Below you'll find 6 crystals of four elements with their mean nearest-neighbour distance, minimum direct gap and shear modulus. These are calculated values. The method was PBEsol, run in VASP 6.6.1. Unlike the other columns, the mean atomic mass is fixed by the formula.

```
crystal,mean nearest-neighbour distance (Å),minimum direct gap (eV),mean atomic mass (u),shear modulus (GPa)
ScAlGaN3 (I4mm),2.030,0.7,31,156
Zn2AgBO4 (I-42m),1.717,1.2,39,45
Na2Be2SbAs (P-6m2),2.591,0.9,43,29
Al2Ga3InP6 (R3),2.372,1.3,47,45
GaInBi2O6 (P-6m2),2.092,1.9,70,43
RbKPtI6 (F-43m),2.948,0.2,120,6
```

ScAlGaN3 comes out with the highest shear modulus, 156 GPa. At the other end is RbKPtI6, with 6 GPa. Shear modulus and mean nearest-neighbour distance mostly move in opposite directions. Where the shear modulus is higher, the mean nearest-neighbour distance is usually smaller. ScAlGaN3 is one case that doesn't fit. Its shear modulus of 156 GPa is higher than the 45 GPa of Zn2AgBO4. Its mean nearest-neighbour distance of 2.030 Å is larger than the 1.717 Å of Zn2AgBO4.